We calculated the mean nearest-neighbour distance and density of 15 crystals that contain lanthanum with SevenNet-l3i5. The calculations used SevenNet. The table gives the results. Mean atomic masses are taken from the formula alone.

```
crystal,structure,mean nearest-neighbour distance (Å),mean atomic mass (u),density (g/cm³)
LaAl2BiO6,P-3m1,1.9770,50,6.1
La2Ti3ZnO10,I-4m2,1.9912,40,5.3
La4Ni3O10,I4/mmm,2.1015,52,7.0
LaInAu2O4,C2/m,2.1082,89,8.3
La2MgWO6,R-3,2.1367,58,7.4
KLaIrO4,I4mm,2.1385,62,7.2
LaY2H6F3,R-3m,2.1848,32,3.5
BaLaAgTeO6,F-43m,2.1871,61,6.7
NaLaO2,R-3m,2.5020,48,4.9
LaMnRuSi2,I-4m2,2.5710,70,6.6
La2SeSO,Pmn2_1,2.6105,81,5.5
KLaRu2Se6,P4/mmm,2.6442,85,5.9
LaAl2Ni,Cmmm,2.6511,63,5.1
La9Pd2Pt4,P1,2.9891,150,8.8
La9Pd4Pt2,P1,2.9954,138,8.1
```

The mean atomic mass largely follows the mean nearest-neighbour distance. Crystals with a larger mean nearest-neighbour distance mostly show a higher mean atomic mass. An exception is NaLaO2. Its mean nearest-neighbour distance of 2.5020 Å is larger than the 2.1082 Å of LaInAu2O4. Its mean atomic mass of 48 u is lower than the 89 u of LaInAu2O4. The mean nearest-neighbour distance is largest for La9Pd4Pt2, at 2.9954 Å, and smallest for LaAl2BiO6, at 1.9770 Å.